Calculated minimum direct gap and effective electron mass for crystals of three elements

The table lists 17 crystals of three elements with their minimum direct gap and effective electron mass, calculated with PW91 in ABINIT. A relaxation with PBEsol preceded these calculations and fixed the structures. The mean atomic mass needs no calculation beyond the formula itself.

```
crystal   structure  minimum direct gap (eV)  mean atomic mass (u)  electron mass (mₑ)
Al3GaSb4       P3m1                      0.4                 79.71               0.065
K5CuSe3       P-62m                      0.7                 55.11               0.255
ZrSO         P4/nmm                      0.7                 46.43               0.418
ScIn2N3        P3m1                      0.8                 52.77               0.141
GaAl3As4       P3m1                      1.1                 56.29               0.099
K5AgSe3       P-62m                      1.2                 60.03               0.267
Si5SnC6        P3m1                      2.4                 27.60               0.417
AlInO3          R3c                      2.5                 37.96               0.291
ScInN2         R-3m                      2.5                 46.95               0.709
SnSiO4        F-43m                      2.9                 35.13               0.486
Si3Ge3N8         R3                      3.2                 29.59               0.363
Li2AgCl3       Immm                      3.6                 38.02               0.437
ZrHfO4        P-4m2                      4.4                 55.62               0.855
TiSiO4        F-43m                      4.4                 23.32               3.652
ZrHf3O8       P-42m                      4.5                 62.89               0.889
Li2Si2O5       Ccc2                      5.4                 16.67               0.557
SiCO4         F-43m                      5.9                 17.35               0.643
```

The effective electron mass ranges from 0.065 mₑ for Al3GaSb4 to 3.652 mₑ for TiSiO4. A larger effective electron mass tends to go with a larger minimum direct gap in this table. For ZrSO and K5AgSe3, the effective electron mass is 0.418 mₑ and 0.267 mₑ, and the minimum direct gap is 0.7 eV and 1.2 eV. Here the crystal with the larger effective electron mass has the smaller minimum direct gap, against the tendency. Another exception is ScInN2 compared with Li2AgCl3. Although ScInN2 has the larger effective electron mass, 0.709 mₑ against 0.437 mₑ for Li2AgCl3, it has a smaller minimum direct gap: 2.5 eV against 3.6 eV.